The table lists bulk modulus and mean nearest-neighbour distance for 14 crystals that contain calcium, calculated at the SevenNet-l3i5 level with SevenNet.

| crystal | structure | bulk modulus (GPa) | mean nearest-neighbour distance (Å) |
|---|---|---|---|
| BaCa2PbO | P4/mmm | 34 | 2.7588 |
| Ca3AuN | Pm-3m | 53 | 2.6227 |
| Ca9GeSn2O3 | P-3m1 | 58 | 2.6040 |
| Ca3AsN | Pm-3m | 53 | 2.5814 |
| Ca4TaPS8 | C2/m | 53 | 2.4973 |
| CsCaF3 | cubic perovskite | 45 | 2.4802 |
| BaCa2F6 | P-3m1 | 68 | 2.3897 |
| SrCaH4 | Pmn2_1 | 43 | 2.3518 |
| CaHgF4 | Cmmm | 61 | 2.2884 |
| CaHf2PbO6 | P4/mmm | 167 | 2.2338 |
| Ca2ZrHfO6 | P4/mmm | 163 | 2.2297 |
| Sr2CaTa3O9 | P4/mmm | 191 | 2.1886 |
| Ca6Ti2ZnCoO12 | R32 | 110 | 2.0944 |
| CaZn3O4 | Amm2 | 99 | 2.0134 |

Where the bulk modulus is higher, the mean nearest-neighbour distance is usually smaller. The trend does not hold for Ca9GeSn2O3 and SrCaH4: with a higher bulk modulus (58 GPa against 43 GPa), Ca9GeSn2O3 has a larger mean nearest-neighbour distance (2.6040 Å against 2.3518 Å). Extremes of bulk modulus: Sr2CaTa3O9 at 191 GPa and BaCa2PbO at 34 GPa.